Below are 6 point defects in crystals that contain sulfur with their maximum shift of a host atom, defect formation energy and outward shift of the neighbours. All values were calculated with vdW-DF-C09 in SIESTA.

```
crystal    crystal structure                                      defect  max. shift of a host atom (Å)  defect formation energy (eV)  mean outward shift of neighbours (Å)
PtSnS4                  Imma          S-on-Pt antisite, cell of 24 atoms                            0.1                           2.0                                 0.066
ZrTiS4                 P-3m1                Ti vacancy, cell of 23 atoms                            0.1                           7.5                                -0.011
Sb2S3                   R-3m   S vacancy (3-fold site), cell of 34 atoms                            0.1                           1.7                                -0.130
TiCrS4                  Cmmm                Cr vacancy, cell of 23 atoms                            0.1                           3.6                                 0.047
WMo3Se2S6                 Cm  Mo vacancy (site 1 of 3), cell of 23 atoms                            0.5                           5.8                                -0.006
Sr2Pb2SO3               Fmm2                 S vacancy, cell of 31 atoms                            0.6                           3.3                                -0.185
```

The maximum shift of a host atom and the defect formation energy seem to vary quite independently of each other in these crystals. These are neutral defects, and the energies are for atoms swapped with the pure elements.